Below are calculated band gaps for 10 crystals that contain zirconium. The method throughout is r2SCAN0, and the code is the unnamed code. The atomic positions and cell shapes used here were obtained earlier with PBE. No calculation is needed for the mean atomic mass: it follows from the chemical formula.

```
crystal      structure  band gap (eV)  mean atomic mass (u)
ZrTiPb2O6         I4mm           4.42                    65
ZrTiPb2O6         Amm2           4.33                    65
Ba4Zr5PbO15       Cmmm           5.77                    58
Ba4SrZr5O15       Cmmm           5.81                    53
Ba4CaZr5O15       Cmmm           5.80                    51
Ba2ZrTiO6        Fm-3m           4.88                    51
Ba4MgZr5O15       Cmmm           5.48                    51
BaSrZrTiO6       F-43m           4.94                    46
ZrSiN2O           P2_1           5.51                    33
ZrSi4GeN8           Pm           5.00                    28
```

- No crystal in the table has a band gap above that of Ba4SrZr5O15 (5.81 eV) or below that of ZrTiPb2O6 (Amm2) (4.33 eV).
- In this table, the band gap and the mean atomic mass show no clear relation to each other.
- Averaged over the 4 crystals that contain titanium, the band gap is 4.64 eV, compared with 5.56 eV for the remaining ones.